For 13 crystals that contain chromium we calculated the maximum atomic spin moment and mean nearest-neighbour distance with WC, using SIESTA 5.4.2. The results are collected in the table below.

```
crystal	structure	max. spin moment of an atom (μB)	mean nearest-neighbour distance (Å)
TiCrPb2O6	P4/mmm	1.859	2.088
SrCrO3	cubic perovskite	1.573	2.049
Li2CrCoP2	P-4m2	1.615	2.377
Cr4Sn2CN	P-3m1	1.113	2.198
CrReO4	P-43m	3.724	1.811
CrO2	P4_2/mnm	2.045	1.884
BaCrTeS	Pmm2	3.674	2.671
ZrCrN2	P-3m1	2.260	2.153
CrSb2	Pnn2	2.708	2.689
CuCrO2	R-3m	2.797	1.877
Ta5CrC6	Cmmm	1.998	2.169
Li2CrSe2	P-4m2	3.686	2.548
Cr2CuSe4	spinel	3.016	2.410
```

No clear relationship between the mean nearest-neighbour distance and the maximum atomic spin moment is apparent in this table. With mean nearest-neighbour distances of 2.377 Å and 2.410 Å, Li2CrCoP2 and Cr2CuSe4 are nearly matched, but the maximum atomic spin moment of Li2CrCoP2 is 1.615 μB and that of Cr2CuSe4 is 3.016 μB.